## Table of net spin moments per atom for crystals that contain oxygen

Listed below are the net spin moments per atom of 15 crystals that contain oxygen. The numbers come from calculations with HSEsol as the method and VASP as the code. Structural relaxation was not part of these runs. It had been done before, with PBE. No calculation enters the mean atomic mass, which follows from the composition given by each formula.

<table>
<tr><th>crystal</th><th>structure</th><th>net moment per atom (μB)</th><th>mean atomic mass (u)</th></tr>
<tr><td>MnCoSO</td><td>Cm</td><td>0.000</td><td>40.48</td></tr>
<tr><td>La2AlCoO6</td><td>P4/mmm</td><td>0.000</td><td>45.97</td></tr>
<tr><td>La4Al3FeO12</td><td>Im-3m</td><td>0.050</td><td>44.22</td></tr>
<tr><td>Ba2TaRuO6</td><td>P4/mmm</td><td>0.108</td><td>65.27</td></tr>
<tr><td>LaIrPb2O6</td><td>R-3</td><td>0.200</td><td>84.15</td></tr>
<tr><td>Ba2HfCrO6</td><td>P4/mmm</td><td>0.200</td><td>60.11</td></tr>
<tr><td>KLaCrO4</td><td>Cmmm</td><td>0.286</td><td>42.00</td></tr>
<tr><td>KLaCrO4</td><td>I4mm</td><td>0.286</td><td>42.00</td></tr>
<tr><td>Sr2FePtO6</td><td>P4/mmm</td><td>0.388</td><td>52.22</td></tr>
<tr><td>Ce2TeO2</td><td>I4/mmm</td><td>0.400</td><td>87.97</td></tr>
<tr><td>MnZnSb2O7</td><td>C2</td><td>0.454</td><td>43.26</td></tr>
<tr><td>Ba2TaFeO6</td><td>P4/mmm</td><td>0.500</td><td>60.74</td></tr>
<tr><td>GdYAl2O6</td><td>R32</td><td>0.699</td><td>39.61</td></tr>
<tr><td>SrMnFeBiO6</td><td>R3</td><td>0.800</td><td>50.34</td></tr>
<tr><td>BaCr2Bi2O</td><td>P4/mmm</td><td>1.012</td><td>112.55</td></tr>
</table>

The 5 crystals that contain lanthanum have a mean net spin moment per atom of 0.164 μB, the others one of 0.456 μB. Sorting by net spin moment per atom does not put the mean atomic mass values into any recognisable order.